None of the values below were measured. The substitution energy, change in volume per atom and distance to the site's neighbours of these 8 aluminium-doped crystals that contain germanium were calculated with PET-OMAD-S in UPET 0.3.1.

```json
[
  {"crystal": "Si4GeC", "crystal structure": "P3m1", "defect": "Al-doped, cell of 24 atoms", "substitution energy (eV)": 0.3, "change in volume (%)": -0.506, "mean distance to neighbours (Å)": 1.97},
  {"crystal": "GeSiC2", "crystal structure": "R3m", "defect": "Al-doped, cell of 28 atoms", "substitution energy (eV)": 0.4, "change in volume (%)": 1.100, "mean distance to neighbours (Å)": 2.02},
  {"crystal": "SiGe", "crystal structure": "Cm", "defect": "Al-doped, cell of 24 atoms", "substitution energy (eV)": 0.4, "change in volume (%)": 1.191, "mean distance to neighbours (Å)": 2.42},
  {"crystal": "Si5Ge3", "crystal structure": "Cm", "defect": "Al-doped, cell of 32 atoms", "substitution energy (eV)": 0.5, "change in volume (%)": 0.508, "mean distance to neighbours (Å)": 2.43},
  {"crystal": "Ni4Si3Ge", "crystal structure": "R3", "defect": "Al-doped, cell of 32 atoms", "substitution energy (eV)": -1.3, "change in volume (%)": -0.535, "mean distance to neighbours (Å)": 2.45},
  {"crystal": "SiGe4", "crystal structure": "R-3m", "defect": "Al-doped, cell of 70 atoms", "substitution energy (eV)": 0.1, "change in volume (%)": 0.255, "mean distance to neighbours (Å)": 2.45},
  {"crystal": "Pt2SiGe", "crystal structure": "Pmn2_1", "defect": "Al-doped, cell of 32 atoms", "substitution energy (eV)": -1.0, "change in volume (%)": -0.350, "mean distance to neighbours (Å)": 2.65},
  {"crystal": "Ge3Sn5", "crystal structure": "P-43m", "defect": "Al-doped, cell of 32 atoms", "substitution energy (eV)": 0.3, "change in volume (%)": 0.123, "mean distance to neighbours (Å)": 2.66}
]
```

By and large, the larger the change in volume per atom, the higher the substitution energy. Not every pair fits. With a change in volume per atom of 1.191 %, Al-doped SiGe is ahead of Al-doped Si5Ge3 at 0.508 %, but its substitution energy of 0.4 eV is lower than the 0.5 eV of Al-doped Si5Ge3. Looking at substitution energy alone, Al-doped Si5Ge3 leads with 0.5 eV, and Al-doped Ni4Si3Ge trails with -1.3 eV. The defects are taken as neutral, with energies for atoms exchanged with the pure elements.